### A survey of point defects in crystals that contain tin by calculated change in volume per atom and distance to the site's neighbours

Listed below are 15 point defects in crystals that contain tin, each with its change in volume per atom and distance to the site's neighbours as calculated with PBEsol in VASP 6.6.1.

```
crystal,crystal structure,defect,change in volume (%),mean distance to neighbours (Å)
ZrSn3S8,R-3m,12.5% Sb,10.3,2.523
CoCu2SnS4,I-42m,"Pb-doped, cell of 32 atoms",4.1,2.700
MgSnN2,P3m1,25% O,3.1,2.162
Pt2Sn3,P6_3/mmc,16.7% Bi,2.8,2.932
Ge4Sn,Imm2,12.5% As,1.5,2.487
Ta3Nb3Sn2,Pmm2,16.7% Zr,1.5,3.086
SnC,P6_3mc,25% N,1.0,2.181
Si6Ge5Sn,P3m1,5.56% Ga,0.4,2.425
Nb2SnC,P6_3/mmc,12.5% N,-0.2,2.172
Cu3Ag3Sn2,Pmm2,12.5% In,-0.2,2.870
SiGe5Sn2,P3m1,20% P,-0.9,2.529
AuSn4,Ccce,25% Pt,-1.3,2.796
AuSn,NiAs type,6.25% Pd,-1.6,2.785
SnO2,P4_2/mnm,"Cu-doped, cell of 24 atoms",-2.0,1.976
MoSiSn,P3_212,16.7% Al,-2.1,2.741
```

Across the table, the distance to the site's neighbours is largest for Ta3Nb3Sn2 with 16.7% Zr (3.086 Å) and smallest for Cu-doped SnO2 (1.976 Å). Within this set, knowing the distance to the site's neighbours gives no clear indication of the change in volume per atom. Despite almost equal distances to the site's neighbours, 2.700 Å for Pb-doped CoCu2SnS4 and 2.741 Å for MoSiSn with 16.7% Al, the two differ clearly in change in volume per atom: 4.1 % against −2.1 %.